**Tin-doped crystals compared by distance to the site's neighbours, substitution energy and maximum gap near the Fermi level**

Here we look at 11 tin-doped crystals. For each one, the distance to the site's neighbours, substitution energy and maximum gap near the Fermi level were computed with PBE, using VASP, and the results are collected in the table.

| crystal | crystal structure | defect | mean distance to neighbours (Å) | substitution energy (eV) | max. gap near the Fermi level (eV) |
|---|---|---|---|---|---|
| Zr2Rh2BiSb | R3m | Sn-doped, cell of 24 atoms | 2.76 | -0.01 | 1.0 |
| GaInO3 | R-3 | Sn-doped, cell of 40 atoms | 2.11 | 1.15 | 1.2 |
| LiBeAs | P4/nmm | Sn-doped, cell of 24 atoms | 2.52 | 1.85 | 0.5 |
| Al2AsP | R3m | Sn-doped, +1.2% biaxial strain in the (0001) plane, cell of 28 atoms | 2.62 | 2.65 | 0.9 |
| VCu3S4 | P-43m | Sn-doped, cell of 32 atoms | 2.42 | 4.45 | 1.1 |
| Sc3AlN4 | I4/mmm | Sn-doped, cell of 32 atoms | 2.25 | 5.15 | 0.6 |
| Al5GaN6 | Cm | Sn-doped, cell of 24 atoms | 2.16 | 5.36 | 2.5 |
| Sc3In2N5 | C2/m | Sn-doped, cell of 30 atoms | 2.27 | 5.45 | 1.5 |
| Zr3HfO8 | Amm2 | Sn-doped, cell of 24 atoms | 2.03 | 5.80 | 3.9 |
| NaLiNb2O6 | R3 | Sn-doped, cell of 40 atoms | 2.06 | 6.30 | 3.2 |
| Al2O3 | R-3c | Sn-doped, cell of 40 atoms | 2.19 | 6.96 | 3.4 |

As a rough rule, crystals with a higher substitution energy also tend to have a larger maximum gap near the Fermi level. Not every pair follows this rule. Sn-doped Sc3AlN4 has a higher substitution energy than Sn-doped GaInO3 (5.15 eV against 1.15 eV), yet its maximum gap near the Fermi level is smaller: 0.6 eV against 1.2 eV. Of all the crystals listed, Sn-doped Al2O3 has the highest substitution energy and Sn-doped Zr2Rh2BiSb the lowest substitution energy, with 6.96 eV and -0.01 eV. These are neutral defects. Their energies are for exchanging atoms with the pure elements.